Results for the minimum direct gaps of crystals that contain sulfur

Using FLEUR and PW91, we determined the minimum direct gaps of 7 crystals that contain sulfur. The table summarizes these results. The geometries were taken from an earlier relaxation with PBE. Unlike the other columns, the mean atomic mass was derived from the formula rather than calculated.

| crystal | structure | minimum direct gap (eV) | mean atomic mass (u) |
|---|---|---|---|
| KNbSO2 | P4mm | 1.71 | 39.21 |
| ZnS | R3m | 2.00 | 48.72 |
| Zn3CdS4 | P3m1 | 1.46 | 54.60 |
| SnS2 | Fd-3m | 1.24 | 60.94 |
| CdS | wurtzite | 1.07 | 72.23 |
| Pb2SeS | R-3m | 0.46 | 131.36 |
| Pb2SeS | Pmm2 | 0.46 | 131.36 |

In general, a larger minimum direct gap went together with a lower mean atomic mass, although not in every case. The comparison of ZnS with KNbSO2 ran counter to this: a minimum direct gap of 2.00 eV against 1.71 eV came with a mean atomic mass of 48.72 u against 39.21 u, so the mean atomic mass of ZnS was higher.